### Overview of maximum shift of a host atom, outward shift of the neighbours and defect formation energy in cadmium vacancies

The table below lists the maximum shift of a host atom, outward shift of the neighbours and defect formation energy of 8 cadmium vacancies, all calculated with SevenNet-0 in SevenNet 0.13.0.

| crystal | crystal structure | defect | max. shift of a host atom (Å) | mean outward shift of neighbours (Å) | defect formation energy (eV) |
|---|---|---|---|---|---|
| ZnCdSeS | P3m1 | Cd vacancy (site 1 of 3), cell of 35 atoms | 0.4 | −0.282 | 2.24 |
| BeCdSi2P4 | I-4 | Cd vacancy, cell of 31 atoms | 0.4 | −0.356 | 1.67 |
| MgZn3Cd2O6 | P3m1 | Cd vacancy (site 2 of 2), cell of 35 atoms | 0.4 | 0.117 | 4.33 |
| Zn6Cd2SeS7 | P3m1 | Cd vacancy (next to 3 S and 1 Se), cell of 47 atoms | 0.3 | −0.269 | 2.60 |
| MgCdF4 | Cmmm | Cd vacancy, +1.5% biaxial strain in the (010) plane, cell of 23 atoms | 0.2 | 0.121 | 7.46 |
| NaCd3 | Fm-3m | Cd vacancy (next to 8 Cd), cell of 31 atoms | 0.2 | −0.243 | 0.63 |
| ScAlCdO4 | R3m | Cd vacancy, cell of 27 atoms | 0.2 | 0.043 | 4.10 |
| In2CdO4 | spinel | Cd vacancy, cell of 27 atoms | 0.1 | 0.079 | 5.01 |

The outward shift of the neighbours and the defect formation energy go roughly together in this table, in that a larger outward shift of the neighbours usually comes with a higher defect formation energy. This does not hold for the Cd vacancy in NaCd3 and the Cd vacancy in ZnCdSeS. The outward shift of the neighbours of the Cd vacancy in NaCd3 is larger (−0.243 Å against −0.282 Å), but its defect formation energy of 0.63 eV is lower than the 2.24 eV of the Cd vacancy in ZnCdSeS. In this set, the Cd vacancy in NaCd3 has the lowest defect formation energy, at 0.63 eV, and the Cd vacancy in MgCdF4 the highest defect formation energy, at 7.46 eV.

For the defect energies, the defects are neutral and the pure elements serve as the source and sink of atoms.